Calculated mean nearest-neighbour distance, surface energy and work function for 17 films with (100) faces that contain tin. Method: PBEsol. Code: VASP 6.6.1.

```
crystal          crystal structure    film  mean nearest-neighbour distance (Å)  surface energy (J/m²)  work function (eV)
Ni3Sn(100)                    Pmmn   6.3 Å                                2.529                  1.695               4.853
Ni2CuSn(100)                  Ama2   4.2 Å                                2.481                  1.366               4.664
NiPdSn2(100)                Pmn2_1   3.9 Å                                2.513                  1.214               4.465
Si2Ge2SnC(100)                Imm2   5.6 Å                                2.098                  1.164               4.798
CrSnO4(100)                   Cmmm  13.0 Å                                1.900                  1.140               7.122
LaCu2Sn2(100)               P4/nmm   6.7 Å                                2.715                  1.124               4.022
LaSn2(100)                    Cmmm   4.5 Å                                3.085                  0.954               3.331
Cu2AgAuSn2(100)               I4mm   4.1 Å                                2.566                  0.926               4.326
Cu2AgSn(100)                Pmn2_1   8.9 Å                                2.651                  0.924               4.586
AgAuSn(100)                   I4mm   5.5 Å                                2.820                  0.837               4.371
Ag3Sn(100)                    Pmmn   9.6 Å                                2.903                  0.754               4.504
Sn4PbSe5(100)               I4/mmm   6.3 Å                                2.821                  0.544               4.259
SnPb(100)                     Pmma  11.9 Å                                2.891                  0.518               4.253
Sn(100)                     I4/mmm   6.0 Å                                3.113                  0.502               4.006
CuSnO2(100)                   I4mm   3.8 Å                                1.967                  0.416               4.776
NaSn2(100)                    Fmmm   4.7 Å                                3.060                  0.328               3.659
Au2SnTe3(100)                 Imm2   9.1 Å                                2.671                  0.269               4.945
```

Largest value of work function is for CrSnO4(100) (7.122 eV). Smallest is for LaSn2(100) (3.331 eV). Most crystals here follow one pattern. The larger the work function, the smaller the mean nearest-neighbour distance. A few break it. One case that does not fit: Ag3Sn(100) against LaCu2Sn2(100). The work function of Ag3Sn(100) is larger (4.504 eV against 4.022 eV). Its mean nearest-neighbour distance is larger (2.903 Å against 2.715 Å). Work function is almost equal for Ni3Sn(100) and CuSnO2(100), at 4.853 eV and 4.776 eV. But mean nearest-neighbour distance is 2.529 Å for Ni3Sn(100) and 1.967 Å for CuSnO2(100).